For 9 crystals of space group Fmm2 that contain nitrogen, the mean nearest-neighbour distance and density were calculated with PBEsol, using VASP, and are listed in the table.

```
crystal	mean nearest-neighbour distance (Å)	density (g/cm³)
TaW7N8	2.1832	16.131
W8SiCN6	2.1976	15.394
Hf3Nb5N8	2.2005	10.743
Nb2CrWN4	2.1335	10.012
Ga3InAs2N2	2.1442	5.961
AlGa3As2N2	2.1001	5.299
Rb2Ti2Au2PN3	2.1449	5.168
Rb2Ti2Ag2PN3	2.2612	4.529
Rb2Ti2Cu2PN3	2.1929	4.241
```

- Across these entries, the mean nearest-neighbour distance and the density vary without an evident pattern between them.
- For W8SiCN6 and Rb2Ti2Cu2PN3, the mean nearest-neighbour distance is almost the same (2.1976 Å against 2.1929 Å), whereas the density differs clearly (15.394 g/cm³ against 4.241 g/cm³).
- Among these crystals, TaW7N8 has the highest density (16.131 g/cm³) and Rb2Ti2Cu2PN3 the lowest (4.241 g/cm³).
- In the series Rb2Ti2Cu2PN3 4.241 g/cm³, Rb2Ti2Ag2PN3 4.529 g/cm³, Rb2Ti2Au2PN3 5.168 g/cm³, only one element changes, moving down its group, and the density rises at each step.

Calculations of this kind do not show whether all of these crystals can be made, and some of them exist only on paper.